Crystals that contain copper, densities of states near the Fermi level

The following 14 crystals that contain copper are listed with their densities of states near the Fermi level, as calculated in Quantum ESPRESSO with LDA. The crystal structures were relaxed beforehand with PBEsol. The column of mean atomic mass follows directly from each formula.

| crystal | DOS within 0.2 eV of the Fermi level (states/eV per atom) | mean atomic mass (u) |
|---|---|---|
| KCuF3 (cubic perovskite) | 0.336 | 31.93 |
| Al2Cu (CdI2 type) | 0.244 | 39.17 |
| Al3NiCu (I4mm) | 0.406 | 40.64 |
| Al2NiCu2 (R3m) | 0.465 | 47.95 |
| CuAuO4 (Amm2) | 0.571 | 54.09 |
| CoCu (WC type) | 1.119 | 61.24 |
| CoCu3 (R-3m) | 0.697 | 62.39 |
| Cu2AuAsS4 (P-42m) | 0.405 | 65.90 |
| Al3CuPt (I4mm) | 0.303 | 67.91 |
| TiCoCuAg (P4mm) | 0.879 | 69.55 |
| MnCu2Sb (Heusler) | 0.505 | 75.95 |
| CuAu (Pmmn) | 0.272 | 130.26 |
| CuAu2 (P6_3/mmc) | 0.292 | 152.50 |
| CuHgPt2 (Heusler) | 0.259 | 163.57 |

For these crystals, mean atomic mass and density of states near the Fermi level are not related in any evident way. CoCu and CoCu3 have nearly the same mean atomic mass (61.24 u and 62.39 u) but clearly different densities of states near the Fermi level (1.119 states/eV per atom and 0.697 states/eV per atom).